The table below lists density of states near the Fermi level and work function for 10 films that contain gallium. All values were calculated with r2SCAN in GPAW. Geometry relaxation was done with a different method, PBE, before these calculations.

```
crystal        crystal structure                     film  DOS within 0.2 eV of the Fermi level (states/eV per atom)  work function (eV)
HfGa(11-20)              WC type                   10.9 Å                                                      0.719                3.21
Al2Ga(001)                     –   9 Å, Al at the surface                                                      0.418                4.03
YGa2(11-20)               P6/mmm                    6.3 Å                                                      0.715                4.33
Ti2AlGa(110)                Pmmm                    9.3 Å                                                      0.981                4.37
GaAlSb2(010)                  Cm                   11.2 Å                                                      0.266                4.40
TiGa6W(010)                 C2/m                    5.7 Å                                                      0.518                4.44
Ga2Hg(010)                     –  12 Å, Hg at the surface                                                      0.530                4.48
Ga3Ni2(0001)               P-3m1                   14.8 Å                                                      0.246                4.62
Al3GaPt4(001)                  –  10 Å, Ga at the surface                                                      0.257                4.62
GaSe(10-10)            NiAs type                   13.3 Å                                                      0.340                4.93
```

The work function of GaSe(10-10) is the largest in the set (4.93 eV). The work function of HfGa(11-20) is the smallest (3.21 eV). The trend is negative. Crystals whose work function is larger usually show a lower density of states near the Fermi level. Ti2AlGa(110) and Al2Ga(001) go against this. Ti2AlGa(110) has the larger work function (4.37 eV against 4.03 eV), yet its density of states near the Fermi level is higher: 0.981 states/eV per atom against 0.418 states/eV per atom. The work function of Ti2AlGa(110) is 4.37 eV, close to the 4.40 eV of GaAlSb2(010). The density of states near the Fermi level is not close: 0.981 states/eV per atom for Ti2AlGa(110), 0.266 states/eV per atom for GaAlSb2(010).